# Exercise: comparing work function and density of states near the Fermi level across films with (110) faces

Let us work through a set of 12 films with (110) faces. Their work function and density of states near the Fermi level were calculated with VASP 6.6.1 at the r2SCAN level and are listed below. The structures used here were relaxed beforehand with PBEsol.

| crystal | crystal structure | film | work function (eV) | DOS within 0.2 eV of the Fermi level (states/eV per atom) |
|---|---|---|---|---|
| TiNbCN(110) | P4/mmm | 4.3 Å | 2.95 | 0.397 |
| YCu(110) | CsCl type | 7.3 Å | 3.19 | 0.782 |
| LaMg3(110) | Fm-3m | 7.9 Å | 3.63 | 0.722 |
| Hf4NbC5(110) | I4/mmm | 6.9 Å | 3.66 | 0.149 |
| MgAgSb(110) | half-Heusler | 9.2 Å | 3.98 | 0.086 |
| HfTiC2(110) | P4/mmm | 6.7 Å | 4.03 | 0.194 |
| Ni(110) | fcc | 7.3 Å | 4.17 | 1.025 |
| NbAs2(110) | I4/mmm | 9.6 Å | 4.27 | 0.357 |
| TaAlCo2(110) | P4/mmm | 3.9 Å | 4.40 | 0.964 |
| FeNiB(110) | Fmmm | 5.3 Å | 4.42 | 0.569 |
| WMoSi4(110) | Cmme | 3.9 Å | 5.04 | 0.605 |
| NiS2(110) | Pa-3 | 7.8 Å | 5.21 | 0.672 |

Comparing density of states near the Fermi level with work function, we find no clear relation between the two in this table. The largest work function in the table belongs to NiS2(110) (5.21 eV). The smallest belongs to TiNbCN(110) (2.95 eV). If we pick out the 3 crystals that contain carbon, their mean work function is 3.55 eV, compared with 4.26 eV for the remaining ones.